### Crystals that contain lithium: calculated volume per atom and density

Table 1 gives calculated values of volume per atom and density for 8 crystals that contain lithium. The calculations used MACE-MPA-0 and were run in MACE. Mean atomic masses are fixed by the composition. They do not depend on the calculations.

| crystal | structure | volume per atom (Å³) | density (g/cm³) | mean atomic mass (u) |
|---|---|---|---|---|
| LiYCu4 | F-43m | 15.60 | 6.2 | 58.3 |
| LiBiO3 | C2/m | 14.15 | 6.2 | 52.8 |
| Li4Cd2PdSn | P4/mmm | 17.27 | 5.7 | 59.7 |
| LiCo2S4 | spinel | 15.99 | 3.8 | 36.1 |
| LiMnF3 | R-3 | 12.21 | 3.2 | 23.8 |
| Li4SeS | P4/mmm | 17.04 | 2.3 | 23.1 |
| Li5NCl2 | P2/m | 14.14 | 1.8 | 15.0 |
| Na3Li3P2 | Pmmm | 25.36 | 1.2 | 19.0 |

The density varies without a clear dependence on the volume per atom. Dividing the mean atomic mass by the volume per atom yields the density. The factor 1.6605 converts u/Å³ to g/cm³. The volume per atom is almost identical for LiBiO3 (14.15 Å³) and Li5NCl2 (14.14 Å³). The density, by contrast, is 6.2 g/cm³ for LiBiO3 and 1.8 g/cm³ for Li5NCl2.